**Point defects in crystals that contain oxygen, calculated substitution energy and change in volume per atom**

The table lists the substitution energy and change in volume per atom of 14 point defects in crystals that contain oxygen, calculated with MACE-MPA-0+D3(BJ) in MACE 0.3.16.

| crystal | crystal structure | defect | substitution energy (eV) | change in volume (%) |
|---|---|---|---|---|
| BaSrZr2O6 | I-42m | Nb-doped, cell of 40 atoms | 2.1 | −0.85 |
| AlAgO2 | Pna2_1 | Zn-doped, cell of 32 atoms | 5.2 | 0.75 |
| ZnO | zinc blende | H-doped, cell of 32 atoms | 3.8 | −0.75 |
| HgO | P3_221 | N-doped, −0.75% biaxial strain in the (0001) plane, cell of 24 atoms | 3.7 | −0.65 |
| ZrHfO4 | P-4m2 | La-doped, cell of 24 atoms | 2.3 | 5.93 |
| SrTiO3 | I4/mcm | Au-doped, cell of 40 atoms | 11.0 | 1.24 |
| SrH4O3 | Pmc2_1 | Y-doped, cell of 32 atoms | −0.9 | −6.17 |
| TaBO4 | I4_1/amd | Si-doped, cell of 36 atoms | 0.4 | 2.74 |
| ZnGeO3 | R-3 | Cu-doped, cell of 40 atoms | 2.4 | −0.11 |
| BeO | wurtzite | P-doped, cell of 72 atoms | 10.4 | 2.54 |
| Ba2ZnGe2O7 | P-42_1m | Al-doped, cell of 24 atoms | −1.5 | 0.14 |
| HfGeO4 | I4_1/a | Al-doped, cell of 24 atoms | −1.6 | 0.13 |
| LiO | P6_3/mmc | Be-doped, cell of 32 atoms | −1.2 | 3.33 |
| InCuO2 | R-3m | Cd-doped, cell of 28 atoms | 1.5 | 1.01 |

Sorting by change in volume per atom gives no clear order in the substitution energy. Mean change in volume per atom: −1.93 % for the 3 crystals that contain strontium, 1.37 % for the rest.